**Net spin moments per atom of crystals of three elements**

The table lists the net spin moments per atom of 11 crystals of three elements, calculated with LDA (VWN) in FLEUR MaX-R8.1. The calculations start from structures that had already been relaxed with PBEsol. Mean atomic mass follows from the formula alone and is not a result of the calculations.

\begin{tabular}{lrrr}
\hline
crystal & structure & net moment per atom (μB) & mean atomic mass (u) \\
\hline
Mn3Fe3Sn2 & P4mm & 1.60 & 71.22 \\
FeCoPd & P-3m1 & 1.54 & 73.73 \\
CdCoO2 & R-3m & 0.76 & 50.84 \\
CrAgS2 & R3m & 0.75 & 56.00 \\
ErNbC2 & R-3m & 0.69 & 71.05 \\
NbMnO4 & Cmmm & 0.66 & 35.31 \\
Cr2NiS4 & spinel & 0.59 & 41.56 \\
CsTmS2 & R-3m & 0.50 & 91.49 \\
MnCdTe2 & Cm & 0.00 & 105.64 \\
MnFeNi2 & Pmmm & 0.00 & 57.04 \\
FeHO2 & C2/c & 0.00 & 22.21 \\
\hline
\end{tabular}

Knowing the net spin moment per atom of a crystal in this table says little about its mean atomic mass.